## Calculated density and mean nearest-neighbour distance, crystals of space group I-4

Runs in VASP with HSE06 gave the density and mean nearest-neighbour distance of the 12 crystals of space group I-4 listed in the table. Calculations like these do not tell whether a crystal can be made. Some of the crystals listed exist only on paper.

```
crystal      density (g/cm³)  mean nearest-neighbour distance (Å)
ZnAg2SiS4                4.3                               2.2704
AlInAg2Se4               5.3                               2.4937
NaAl2AgSe4               4.1                               2.4840
Zn2SiSnP4                4.0                               2.3221
MgCuAgSiS4               3.6                               2.2528
GaAgHg2Te4               6.9                               2.7136
GaAuHg2Te4               7.5                               2.7150
LiGaHg2Te4               6.3                               2.7009
ScInAg2S4                4.2                               2.4878
GaCuHg2Te4               7.0                               2.6637
CdCuAgSiTe4              5.7                               2.6164
ZnCuAgSnS4               4.6                               2.3746
```

In most cases, a crystal with a larger mean nearest-neighbour distance also showed a higher density. Against this tendency, the density of NaAl2AgSe4 (4.1 g/cm³) was lower than that of ZnAg2SiS4 (4.3 g/cm³), even though NaAl2AgSe4 had the larger mean nearest-neighbour distance (2.4840 Å against 2.2704 Å). Another exception was found for ScInAg2S4 and ZnCuAgSnS4. ScInAg2S4 showed a larger mean nearest-neighbour distance than ZnCuAgSnS4, 2.4878 Å against 2.3746 Å, while its density was lower, 4.2 g/cm³ against 4.6 g/cm³. Down the group, step by step, the mean nearest-neighbour distance went up without exception: GaCuHg2Te4 2.6637 Å, GaAgHg2Te4 2.7136 Å, GaAuHg2Te4 2.7150 Å. Of the crystals in the table, GaAuHg2Te4 had the largest mean nearest-neighbour distance (2.7150 Å) and MgCuAgSiS4 the smallest mean nearest-neighbour distance (2.2528 Å).